## Films with (001) faces, mean nearest-neighbour distance and surface energy

The table below lists mean nearest-neighbour distance and surface energy for 10 films with (001) faces, all calculated with MACE-MPA-0 in MACE.

| crystal | crystal structure | film | mean nearest-neighbour distance (Å) | surface energy (J/m²) |
|---|---|---|---|---|
| BiVO4(001) | I4_1/a | 8.7 Å | 1.86 | 0.32 |
| KNa2AuO2(001) | Pnnm | 5.9 Å | 2.21 | 0.60 |
| NiP2(001) | Pa-3 | 13.5 Å | 2.22 | 0.90 |
| CoPdSiGe(001) | P2_1 | 9.4 Å | 2.34 | 1.00 |
| Pt4Ir(001) | I4/m | 5.9 Å | 2.71 | 2.03 |
| IrO2(001) | rutile | 9.5 Å | 1.94 | 2.20 |
| Co(001) | fcc | 12.1 Å | 2.45 | 2.61 |
| CoIr(001) | C2/m | 17.3 Å | 2.55 | 2.75 |
| Mo(001) | bcc | 7.9 Å | 2.67 | 3.25 |
| W(001) | bcc | 19.1 Å | 2.73 | 4.06 |

There is a general tendency for a higher surface energy to come with a larger mean nearest-neighbour distance. IrO2(001) and NiP2(001) don't fit this. The surface energy of IrO2(001) is higher (2.20 J/m² vs. 0.90 J/m²), but its mean nearest-neighbour distance of 1.94 Å is smaller than the 2.22 Å of NiP2(001). Likewise for Co(001) and Pt4Ir(001): with 2.61 J/m² against 2.03 J/m², Co(001) has the higher surface energy, yet Co(001) is the one whose mean nearest-neighbour distance is smaller (2.45 Å vs. 2.71 Å). W(001) comes out with the highest surface energy, 4.06 J/m². The lowest surface energy belongs to BiVO4(001), at 0.32 J/m².